## Calculated values for crystals of space group R3m, bulk modulus and minimum optical phonon frequency

The following table gives calculated bulk modulus and minimum optical phonon frequency for 10 crystals of space group R3m. The calculations used PET-OMat-S+D3(BJ) and were carried out in UPET 0.3.1.

| crystal | bulk modulus (GPa) | min. optical phonon at Γ (cm⁻¹) |
|---|---|---|
| MgSiN2 | 158 | 202 |
| MoTeS | 71 | 159 |
| BiSb3Te4S2 | 36 | 14 |
| Y2ScAlN4 | 184 | 117 |
| Sc4Al2GaN7 | 219 | 86 |
| In7Sb3As4 | 47 | 18 |
| ScAsTeSe2 | 46 | 54 |
| Al4GaP5 | 87 | 64 |
| SbAsTe2S | 40 | 47 |
| BiSb3Te3Se3 | 38 | 21 |

In most rows, a higher minimum optical phonon frequency is paired with a higher bulk modulus. Treat this as a tendency, not a rule. MgSiN2 and Sc4Al2GaN7 go against this tendency. The minimum optical phonon frequency of MgSiN2 (202 cm⁻¹) is higher than that of Sc4Al2GaN7 (86 cm⁻¹), yet its bulk modulus (158 GPa) is lower than the bulk modulus of Sc4Al2GaN7 (219 GPa).

Of the crystals listed, MgSiN2 has the highest minimum optical phonon frequency (202 cm⁻¹) and BiSb3Te4S2 has the lowest minimum optical phonon frequency (14 cm⁻¹). Group the rows into the 4 crystals that contain antimony and the rest. The first group has a mean minimum optical phonon frequency of 25 cm⁻¹, the second a mean of 114 cm⁻¹.

Keep in mind that these calculations say nothing about whether every crystal listed can actually be made. Some are known only on paper.